We list 14 point defects in crystals that contain oxygen in the table below. Each row shows the maximum gap near the Fermi level and distance to the site's neighbours of one crystal. These values were computed with LDA in CP2K 2026.2.

\begin{tabular}{lrrrr}
\hline
crystal & crystal structure & defect & max. gap near the Fermi level (eV) & mean distance to neighbours (Å) \\
\hline
CaGe2O5 & P-1 & 5\% Se & 2.35 & 2.322 \\
Al2Ga2SnO8 & C2/m & 6.25\% Cl & 2.23 & 2.449 \\
ZnO & zinc blende & 3.7\% Pb & 0.59 & 2.243 \\
GeSnO4 & P-42\_1m & Ga-doped, cell of 24 atoms & 1.62 & 1.973 \\
Ti4Bi2O11 & C2/m & Cd-doped, cell of 51 atoms & 2.07 & 2.319 \\
ZnAl2O4 & spinel & 12.5\% Si & 3.83 & 1.809 \\
Ga2O3 & R-3c & Sn-doped, cell of 40 atoms & 2.34 & 2.073 \\
GeSn3O8 & P2 & Sb-doped, cell of 24 atoms & 0.89 & 2.055 \\
PbO2 & Pa-3 & 25\% Ge & 1.28 & 1.915 \\
AlGaIn2O6 & P-6m2 & 5.56\% F & 1.66 & 2.072 \\
Zr2SiGeO8 & P-4m2 & Sb-doped, cell of 24 atoms & 3.12 & 1.967 \\
Al2O3 & R-3c & 4.17\% Br & 5.26 & 2.273 \\
SiO2 & P4\_2/mnm & F-doped, cell of 24 atoms & 4.52 & 1.950 \\
GeO2 & P4\_2/mnm & P-doped, cell of 48 atoms & 1.71 & 1.747 \\
\hline
\end{tabular}

The maximum gap near the Fermi level does not follow the distance to the site's neighbours in any clear way here.